The table lists the density of states near the Fermi level and work function of 6 films that contain titanium. All values were calculated with PBEsol in GPAW 26.7.0. The crystal structures had been relaxed with PBE before these calculations.

```
crystal       crystal structure                    film  DOS within 0.2 eV of the Fermi level (states/eV per atom)  work function (eV)
Ti2Ta(11-20)                  –  9 Å, Ta at the surface                                                      1.574                 3.9
TiCu(100)                P4/nmm                   6.3 Å                                                      1.097                 3.7
TiGe2(001)                 Fddd                   8.8 Å                                                      0.936                 4.0
TiSi2(001)                    –  9 Å, Ti at the surface                                                      0.799                 3.7
TiH2(111)              fluorite                  10.2 Å                                                      0.752                 4.3
TiN(001)              rock salt                  10.6 Å                                                      0.430                 3.0
```

The table showed no evident trend linking the density of states near the Fermi level to the work function.